Worked example: distance to the site's neighbours and change in volume per atom of phosphorus-doped crystals

The table below lists the distance to the site's neighbours and change in volume per atom of 9 phosphorus-doped crystals. All values were calculated with PBE+D3(BJ) in GPAW 26.7.0.

| crystal | crystal structure | defect | mean distance to neighbours (Å) | change in volume (%) |
|---|---|---|---|---|
| TiSnS4 | P-3m1 | P-doped, −1.2% biaxial strain in the (0001) plane, cell of 24 atoms | 2.461 | -2.304 |
| NbMoSeS3 | P3m1 | P-doped, cell of 24 atoms | 2.428 | -0.004 |
| BiSb3Te5Se | R3m | P-doped, cell of 30 atoms | 2.644 | -2.329 |
| NbWSe4 | P-3m1 | P-doped, cell of 36 atoms | 2.436 | -0.432 |
| Hf2Se3S | P3m1 | P-doped, cell of 24 atoms | 2.546 | -1.449 |
| GeSeS | P3m1 | P-doped, cell of 27 atoms | 2.449 | -0.810 |
| Sn4Se7S | Pm | P-doped, cell of 24 atoms | 2.621 | -3.355 |
| HfS2 | CdI2 type | P-doped, cell of 27 atoms | 2.563 | -1.591 |
| Ta3NbS8 | Pmm2 | P-doped, cell of 24 atoms | 2.472 | -1.472 |

The distance to the site's neighbours ranges from 2.428 Å for P-doped NbMoSeS3 to 2.644 Å for P-doped BiSb3Te5Se. It can be seen that change in volume per atom and distance to the site's neighbours mostly run in opposite directions: the crystals with a larger change in volume per atom usually have a smaller distance to the site's neighbours. Not all crystals follow the trend, as P-doped Hf2Se3S and P-doped TiSnS4 show. The change in volume per atom is larger for P-doped Hf2Se3S (-1.449 % versus -2.304 %), but the distance to the site's neighbours of P-doped Hf2Se3S, 2.546 Å, is larger than that of P-doped TiSnS4, 2.461 Å. For the 3 crystals that contain niobium, the distance to the site's neighbours averages 2.445 Å. The remaining crystals average 2.547 Å.